Using Quantum ESPRESSO at the rSCAN level, we obtain the Fermi velocity and density of states near the Fermi level for 11 crystals that contain cobalt. The table below summarizes them. The crystal structures used here come from an earlier relaxation with PBEsol. The calculations do not produce the mean atomic mass. We obtain it from the formula.

```
crystal,structure,mean Fermi velocity (×10⁵ m/s),mean atomic mass (u),DOS within 0.2 eV of the Fermi level (states/eV per atom)
CoNiRu,P3m1,3.369,72.9,1.124
CoSi2,fluorite,7.988,38.4,0.320
Co2PdPt,Pmmm,3.776,104.8,0.813
CoSi,CsCl type,3.496,43.5,0.364
MnCo,P4/mmm,3.707,56.9,0.785
CoSi,NiAs type,5.771,43.5,0.468
CoO,rock salt,0.943,37.5,1.716
CoSi,zinc blende,6.389,43.5,0.446
CoSi,rock salt,4.932,43.5,0.646
Co2Ir,CdI2 type,3.912,103.4,0.950
MnCo,CsCl type,3.684,56.9,0.777
```

- On the whole, the Fermi velocity falls as the density of states near the Fermi level rises, although the trend admits exceptions.
- One exception concerns Co2Ir and CoSi (CsCl type): Co2Ir has the higher density of states near the Fermi level, 0.950 states/eV per atom compared with 0.364 states/eV per atom, but its Fermi velocity, 3.912 ×10⁵ m/s, is higher than the 3.496 ×10⁵ m/s of CoSi (CsCl type).
- The tendency fails again for Co2PdPt and MnCo (CsCl type). Co2PdPt has the higher density of states near the Fermi level, 0.813 states/eV per atom against 0.777 states/eV per atom, while its Fermi velocity of 3.776 ×10⁵ m/s remains higher than the 3.684 ×10⁵ m/s we find for MnCo (CsCl type).
- The density of states near the Fermi level spans a range from 0.320 states/eV per atom for CoSi2 to 1.716 states/eV per atom for CoO.
- The 5 crystals that contain silicon have a mean density of states near the Fermi level of 0.449 states/eV per atom, the others one of 1.028 states/eV per atom.